## Mean nearest-neighbour distance and surface energy for films that contain nickel

The data cover 10 films that contain nickel. Their mean nearest-neighbour distance and surface energy were computed in MACE 0.3.16 at the MACE-MPA-0 level.

| crystal | crystal structure | film | mean nearest-neighbour distance (Å) | surface energy (J/m²) |
|---|---|---|---|---|
| La2InNi2(100) | P4/mbm | 11.3 Å | 2.716 | 0.95 |
| In3NiAg(11-20) | P3m1 | 9.3 Å | 2.705 | 0.56 |
| Ni3Bi4(001) | C2/m | 10.9 Å | 2.636 | 0.27 |
| AlNi2AuSb2(11-20) | R3m | 8.3 Å | 2.518 | 0.76 |
| Al2Ni(100) | C2/m | 19.3 Å | 2.505 | 1.05 |
| FeCoNi(010) | Imm2 | 5.3 Å | 2.470 | 2.40 |
| Al3Ni2(0001) | P-3m1 | 14.8 Å | 2.437 | 1.75 |
| NiPdGe2(100) | Pmn2_1 | 5.3 Å | 2.413 | 1.15 |
| Ni2Pd3PtSi3(010) | Amm2 | 15.9 Å | 2.361 | 1.70 |
| Co2NiSi6(100) | Immm | 5.6 Å | 2.303 | 1.48 |

The surface energy and the mean nearest-neighbour distance tend to move in opposite directions. Where the surface energy is higher, the mean nearest-neighbour distance is mostly smaller. FeCoNi(010) and Co2NiSi6(100) go against this tendency. FeCoNi(010) has the higher surface energy of the two (2.40 J/m² against 1.48 J/m²). Yet its mean nearest-neighbour distance is larger (2.470 Å against 2.303 Å). FeCoNi(010) has the highest surface energy, with 2.40 J/m². Ni3Bi4(001) has the lowest, with 0.27 J/m².